We calculated the elastic constant C13 and bulk modulus of 15 crystals that contain nitrogen. The method was PET-OMAD-S, and the program was UPET 0.3.1. The results are in the table.

| crystal | C13 (GPa) | bulk modulus (GPa) |
|---|---|---|
| Ti3V2N5 (R-3m) | 202 | 273 |
| ZrTiNbN3 (P3m1) | 216 | 265 |
| Ga4AsPN2 (P-42m) | 72 | 110 |
| ZrHf3N4 (P4/mmm) | 105 | 261 |
| HfTiVN3 (P3m1) | 202 | 261 |
| ZrHf2TaN4 (R-3m) | 201 | 258 |
| YIn2N3 (P-3m1) | 87 | 161 |
| ZrTaN2 (P-6m2) | 161 | 269 |
| HfTiNbN3 (P3m1) | 223 | 276 |
| HfTaN2 (P-3m1) | 188 | 281 |
| AlGa5N6 (P3m1) | 91 | 186 |
| ZrHfN2 (I4_1/amd) | 102 | 255 |
| Ga2PN (R3m) | 64 | 108 |
| Al2AsN (P3m1) | 70 | 99 |
| ZrV2N3 (P-3m1) | 226 | 275 |

Elastic constant C13 and bulk modulus tended to rise together. A higher elastic constant C13 usually came with a higher bulk modulus. The tendency failed for ZrTiNbN3 and HfTaN2. ZrTiNbN3 had a higher elastic constant C13 (216 GPa against 188 GPa). But its bulk modulus of 265 GPa was lower than the 281 GPa of HfTaN2. HfTiVN3 and ZrTaN2 also broke the trend. The elastic constant C13 of HfTiVN3 was 202 GPa, and that of ZrTaN2 was 161 GPa. So HfTiVN3 had the higher elastic constant C13. Even so, its bulk modulus of 261 GPa was lower than the 269 GPa of ZrTaN2. The elastic constant C13 was highest for ZrV2N3 (226 GPa) and lowest for Ga2PN (64 GPa). Among the crystals that contain gallium, 3 in all, the elastic constant C13 averaged 76 GPa. The remaining crystals averaged 165 GPa. These calculations did not show whether every crystal here can be made. Some exist only on paper.